**Table: net spin moment per atom and band gap on the k-point mesh for crystals that contain barium**

For 13 crystals that contain barium, the net spin moment per atom and band gap on the k-point mesh were calculated with r2SCAN using VASP 6.6.1, and the results are collected in the table below. All structures had already been relaxed with PBE+U. The calculations here used those structures. Zero stands for any gap under 0.1 eV.

```
crystal	structure	net moment per atom (μB)	gap on the k-point mesh (eV)
Ba3CaV2O9	P6_3/mmc	0.0	1.9
Ba3V2ZnO9	P-3m1	0.0	1.6
Ba2LiFe3O6	Fmmm	0.0	1.0
BaLaCoO4	Aea2	0.0	0.8
Ba2VGaO5	Ima2	0.0	0.5
CsBaCoO3	Cmce	0.2	0.2
Ba2LaFe3O7	Fmmm	0.1	0.1
Ba5Ti4CrO15	Cmmm	0.1	0.0
Ba4V3O10	Fmm2	0.2	0.0
Ba3Mn2MoO9	P6_3/mmc	0.5	0.0
BaV2NiO7	Pmmn	0.3	0.0
Ba2HfCrO6	I4/mmm	0.0	0.0
Ba4CrW2O12	R-3m	0.1	0.0
```

Compare two groups. Group one: the 3 crystals that contain chromium, with a mean band gap on the k-point mesh of 0.0 eV. Group two: the rest, with 0.6 eV. Now compare band gap on the k-point mesh and net spin moment per atom. Crystals with a larger band gap on the k-point mesh mostly have a smaller net spin moment per atom. This is a tendency, not a strict rule. Not every pair follows the trend. For CsBaCoO3 the band gap on the k-point mesh is 0.2 eV and the net spin moment per atom is 0.2 μB. For Ba2HfCrO6 they are 0.0 eV and 0.0 μB. So CsBaCoO3 has the larger band gap on the k-point mesh, but its net spin moment per atom is larger.